### Crystals of space group Cmmm, volume per atom and longitudinal speed of sound

Calculated values, MACE-MPA-0+D3(BJ) in MACE 0.3.16: volume per atom and longitudinal speed of sound for 9 crystals of space group Cmmm, one row per crystal. I took the mean atomic mass from the formula, not from the calculations. These calculations don't tell me whether all of these crystals can actually be made. Some exist only on paper.

```
crystal,volume per atom (Å³),mean atomic mass (u),longitudinal speed of sound (km/s)
Lu3NbO7,12.85,66.3,5.88
SrCaHf2O6,13.35,58.1,6.40
HfGeO4,11.02,52.5,6.58
KLiTa2O6,12.43,50.4,6.36
TaPO4,9.98,46.0,6.06
HfSiGe2O8,9.77,40.0,7.88
Sc3GaN4,10.78,32.6,8.95
SiGeO4,8.72,27.5,9.65
Sc3AlN4,10.51,27.2,10.27
```

I get the lowest longitudinal speed of sound for Lu3NbO7 (5.88 km/s) and the highest longitudinal speed of sound for Sc3AlN4 (10.27 km/s). Crystals with a higher mean atomic mass mostly have a lower longitudinal speed of sound, though not in every case. One exception is SrCaHf2O6: its mean atomic mass is higher than that of TaPO4 (58.1 u against 46.0 u), yet its longitudinal speed of sound is higher (6.40 km/s against 6.06 km/s).